Results for crystals that contain cadmium: minimum direct gaps

For 15 crystals that contain cadmium, we calculated the minimum direct gaps with HSE06@PBE, using GPAW. The results are collected in the table. Before these calculations, the structures had been relaxed with another method, r2SCAN. The mean atomic mass follows from the formula of each crystal, so it is not a calculated result.

```
crystal,structure,mean atomic mass (u),minimum direct gap (eV)
ZnCdSiGeO6,R3,37.45,4.42
CdHg5Se6,P1,132.43,1.46
Cd4SiSnO8,F-43m,51.74,2.12
CdSnP2,I-42d,73.27,1.05
CdS,zinc blende,72.23,1.98
CdSe3C,R-3c,72.27,1.38
CdF2,P3_121,50.14,4.31
Zn7CdO8,P3m1,43.63,1.69
Cd4CCl4,I4/mmm,67.05,1.82
Mg3CdSeS3,Amm2,45.06,2.87
MgCdSiGeO6,R3,33.34,4.52
MgCdGe2O4,Pm,43.25,2.51
CaMg2CdSe4,Cm,64.62,2.80
MgCd7Se8,P3m1,90.18,1.51
Mg2Cd3Hg3Se8,P222,101.21,1.24
```

- The largest minimum direct gap in the table belongs to MgCdSiGeO6 and the smallest minimum direct gap to CdSnP2.
- As a tendency, a crystal with a larger minimum direct gap has a lower mean atomic mass.
- CaMg2CdSe4 and Zn7CdO8 go against this tendency. The minimum direct gap is 2.80 eV for CaMg2CdSe4 and 1.69 eV for Zn7CdO8, so it is larger for CaMg2CdSe4, but the mean atomic mass of CaMg2CdSe4 is higher: 64.62 u compared with 43.63 u.
- The 3 crystals that contain germanium have a mean minimum direct gap of 3.82 eV, the others one of 2.02 eV.

Whether all of these crystals can be made is not something these calculations can show. Some exist only as computed structures.